**Films with (11-20) faces compared by surface energy, ionisation energy, mean nearest-neighbour distance and band gap**

SIESTA 5.4.2 calculations at the AM05 level gave the surface energy, ionisation energy, mean nearest-neighbour distance and band gap of 10 films with (11-20) faces shown in the table.

| crystal | crystal structure | film | surface energy (J/m²) | ionisation energy (eV) | mean nearest-neighbour distance (Å) | band gap (eV) |
|---|---|---|---|---|---|---|
| CsClO3(11-20) | R3m | 6.3 Å | 0.133 | 6.17 | 1.8491 | 5.226 |
| Hg2TeS(11-20) | R3m | 6.6 Å | 0.212 | 5.06 | 2.5887 | 1.194 |
| CdHgTeSe(11-20) | R3m | 8.9 Å | 0.212 | 5.24 | 2.6684 | 1.068 |
| ZnTe(11-20) | wurtzite | 6.4 Å | 0.289 | 5.36 | 2.6115 | 2.325 |
| Cd2SeS(11-20) | R3m | 6.3 Å | 0.373 | 5.74 | 2.5307 | 1.814 |
| Zn3Cd2S5(11-20) | R3m | 5.9 Å | 0.435 | 6.10 | 2.3407 | 2.533 |
| SrMgTeSe(11-20) | R3m | 8.7 Å | 0.515 | 4.36 | 2.7591 | 1.934 |
| AlP(11-20) | wurtzite | 7.7 Å | 0.851 | 5.70 | 2.3416 | 1.802 |
| LaLuO3(11-20) | P3m1 | 5.6 Å | 1.286 | 3.64 | 2.1661 | 2.989 |
| AlN(11-20) | wurtzite | 7.8 Å | 2.522 | 5.73 | 1.8489 | 2.887 |

The band gap and the mean nearest-neighbour distance tend to change in opposite directions: crystals with a larger band gap mostly have a smaller mean nearest-neighbour distance. One exception is ZnTe(11-20). Its band gap is larger than that of AlP(11-20) (2.325 eV against 1.802 eV), but its mean nearest-neighbour distance, 2.6115 Å, is larger than that of AlP(11-20), 2.3416 Å. The band gap is largest for CsClO3(11-20) (5.226 eV) and smallest for CdHgTeSe(11-20) (1.068 eV). Separating the 4 crystals that contain tellurium from the others gives mean band gaps of 1.630 eV and 2.875 eV, respectively.